**Band gap and density of crystals of three elements from calculation**

This table holds calculated values, not measured ones: the band gap and density of 18 crystals of three elements, obtained with optB88-vdW in SIESTA 5.4.2. Unlike the other columns, the mean atomic mass follows from the formula alone.

| crystal | structure | band gap (eV) | density (g/cm³) | mean atomic mass (u) |
|---|---|---|---|---|
| TaPbO3 | cubic perovskite | 0.00 | 10.688 | 87 |
| BaZrO3 | cubic perovskite | 3.09 | 6.078 | 55 |
| LaSiO | R-3m | 0.63 | 4.936 | 61 |
| NiPtGe2 | Pmn2_1 | 0.00 | 10.555 | 100 |
| CdSnTe2 | P-6m2 | 0.00 | 4.889 | 122 |
| Ga2PN | P-6m2 | 0.00 | 3.690 | 46 |
| MgZnS2 | P-4m2 | 2.60 | 2.907 | 38 |
| Ga2SbAs | P-4m2 | 0.00 | 6.056 | 84 |
| HfTiO4 | C2 | 2.47 | 6.194 | 48 |
| CoCuPt | P3m1 | 0.00 | 13.297 | 106 |
| AuO2F6 | P-1 | 0.00 | 5.047 | 38 |
| TiSnS4 | P2/m | 0.00 | 3.805 | 49 |
| ScTaO4 | Cmmm | 2.42 | 6.657 | 48 |
| Mg4SiSn | P4/mmm | 0.00 | 2.815 | 41 |
| Ca5Se4O | I4/mmm | 1.92 | 3.693 | 53 |
| GaBiO3 | cubic perovskite | 1.17 | 9.048 | 65 |
| LaTaO4 | I-4m2 | 2.18 | 6.436 | 64 |
| AlBN2 | P-6m2 | 2.95 | 2.423 | 16 |

Of all the crystals here, CoCuPt has the highest density (13.297 g/cm³), while AlBN2 has the lowest (2.423 g/cm³). A higher mean atomic mass usually goes with a higher density here. The tendency does not hold for CdSnTe2 and ScTaO4. The mean atomic mass of CdSnTe2 is 122 u and that of ScTaO4 is 48 u, but the density of CdSnTe2, 4.889 g/cm³, is lower than the 6.657 g/cm³ of ScTaO4. Although the atoms of CdSnTe2 are heavier than those of ScTaO4, CdSnTe2 is less dense. This follows from its larger volume per atom: 41.3 Å³, compared with 12.1 Å³. The tendency is likewise broken by LaSiO and HfTiO4: the mean atomic mass is higher for LaSiO (61 u) than for HfTiO4 (48 u), but the density is lower for LaSiO (4.936 g/cm³) than for HfTiO4 (6.194 g/cm³). I find LaSiO less dense than HfTiO4 even though its atoms are heavier. Each atom occupies 20.5 Å³, against 13.0 Å³ in HfTiO4, and this outweighs the extra mass. The 3 crystals that contain tin have a mean density of 3.836 g/cm³, the others one of 6.514 g/cm³.